Here we compare 11 films that contain phosphorus in terms of their ionisation energy, electron affinity, minimum direct gap and surface energy. The values were computed with PBE, using VASP.

| crystal | crystal structure | film | ionisation energy (eV) | electron affinity (eV) | minimum direct gap (eV) | surface energy (J/m²) |
|---|---|---|---|---|---|---|
| GaAlP2(100) | P-4m2 | 5.8 Å | 5.6 | 5.033 | 0.7 | 0.9 |
| Al2In3As2P3(11-20) | R3m | 6.2 Å | 5.3 | 4.675 | 0.7 | 0.6 |
| AlIn2P3(11-20) | P3m1 | 6.2 Å | 5.4 | 4.655 | 0.8 | 0.7 |
| Al4SbAs2P(11-20) | P3m1 | 6.1 Å | 5.2 | 4.485 | 0.7 | 0.6 |
| GaP(110) | zinc blende | 13.6 Å | 5.3 | 4.268 | 1.7 | 0.8 |
| InP(110) | zinc blende | 12.6 Å | 5.2 | 4.189 | 1.0 | 0.6 |
| Ga6As5P(010) | Cm | 18.2 Å | 4.9 | 4.109 | 0.8 | 0.6 |
| Al2PN(11-20) | P3m1 | 10.5 Å | 5.0 | 4.043 | 1.0 | 0.2 |
| Ga5As2P3(11-20) | R3m | 7.9 Å | 5.2 | 3.998 | 1.6 | 0.6 |
| Ga5InAs3P3(10-10) | P31m | 12.0 Å | 5.2 | 3.890 | 1.3 | 0.5 |
| Na3P(0001) | P6_3/mmc | 13.2 Å | 2.7 | 2.191 | 0.5 | 0.3 |

The surface energy spans a range from 0.2 J/m² for Al2PN(11-20) to 0.9 J/m² for GaAlP2(100). Crystals with a higher ionisation energy mostly show a higher surface energy too, even if a few do not follow this pattern. The tendency breaks down for Ga5InAs3P3(10-10) and Ga6As5P(010): Ga5InAs3P3(10-10) has the higher ionisation energy of the two (5.2 eV against 4.9 eV), yet its surface energy (0.5 J/m²) is lower than that of Ga6As5P(010) (0.6 J/m²). A useful split is between the 5 crystals that contain gallium and the others. The mean surface energy is 0.7 J/m² for the former and 0.5 J/m² for the latter.